With PBE in CP2K 2026.2, the effective electron mass and minimum direct gap were calculated for 18 crystals of space group R-3m that contain sulfur. The table collects the results. Mean atomic masses are derived from the formulas and do not come from the calculations.

```json
[
  {"crystal": "Mg6ZnS7", "electron mass (mₑ)": 0.39, "minimum direct gap (eV)": 2.15, "mean atomic mass (u)": 31.1},
  {"crystal": "Rb2Al2SO3", "electron mass (mₑ)": 0.37, "minimum direct gap (eV)": 3.08, "mean atomic mass (u)": 38.1},
  {"crystal": "Mg6CdS7", "electron mass (mₑ)": 0.40, "minimum direct gap (eV)": 2.32, "mean atomic mass (u)": 34.5},
  {"crystal": "KAsS2", "electron mass (mₑ)": 0.22, "minimum direct gap (eV)": 1.73, "mean atomic mass (u)": 44.5},
  {"crystal": "SrPb3Se2S2", "electron mass (mₑ)": 0.18, "minimum direct gap (eV)": 0.81, "mean atomic mass (u)": 116.4},
  {"crystal": "YTlS2", "electron mass (mₑ)": 1.08, "minimum direct gap (eV)": 2.52, "mean atomic mass (u)": 89.4},
  {"crystal": "Sr4Se3S", "electron mass (mₑ)": 0.41, "minimum direct gap (eV)": 2.89, "mean atomic mass (u)": 77.4},
  {"crystal": "CuInS2", "electron mass (mₑ)": 0.19, "minimum direct gap (eV)": 0.89, "mean atomic mass (u)": 60.6},
  {"crystal": "NaSbS2", "electron mass (mₑ)": 0.23, "minimum direct gap (eV)": 1.17, "mean atomic mass (u)": 52.2},
  {"crystal": "YAgS2", "electron mass (mₑ)": 1.09, "minimum direct gap (eV)": 2.25, "mean atomic mass (u)": 65.2},
  {"crystal": "CaPb3Se2S2", "electron mass (mₑ)": 0.18, "minimum direct gap (eV)": 0.73, "mean atomic mass (u)": 110.5},
  {"crystal": "Mg6HgS7", "electron mass (mₑ)": 0.46, "minimum direct gap (eV)": 1.28, "mean atomic mass (u)": 40.8},
  {"crystal": "LiGaS2", "electron mass (mₑ)": 0.44, "minimum direct gap (eV)": 1.49, "mean atomic mass (u)": 35.2},
  {"crystal": "Al2Tl2SO3", "electron mass (mₑ)": 0.47, "minimum direct gap (eV)": 1.91, "mean atomic mass (u)": 67.8},
  {"crystal": "RbLuS2", "electron mass (mₑ)": 0.49, "minimum direct gap (eV)": 3.02, "mean atomic mass (u)": 81.1},
  {"crystal": "KInS2", "electron mass (mₑ)": 0.21, "minimum direct gap (eV)": 1.97, "mean atomic mass (u)": 54.5},
  {"crystal": "Pb5Te2S3", "electron mass (mₑ)": 0.14, "minimum direct gap (eV)": 0.62, "mean atomic mass (u)": 138.7},
  {"crystal": "BaMgS2", "electron mass (mₑ)": 0.46, "minimum direct gap (eV)": 2.56, "mean atomic mass (u)": 56.4}
]
```

Of all entries, YAgS2 has the largest effective electron mass (1.09 mₑ) and Pb5Te2S3 the smallest (0.14 mₑ). On the whole, minimum direct gap follows effective electron mass: where the effective electron mass is larger, the minimum direct gap tends to be larger.

Not every pair follows this. Al2Tl2SO3 has a larger effective electron mass than Rb2Al2SO3, 0.47 mₑ against 0.37 mₑ, yet its minimum direct gap is smaller: 1.91 eV against 3.08 eV. A single element is replaced by the next heavier one from the same group in this series, and the effective electron mass grows each time: Mg6ZnS7 0.39 mₑ, Mg6CdS7 0.40 mₑ, Mg6HgS7 0.46 mₑ.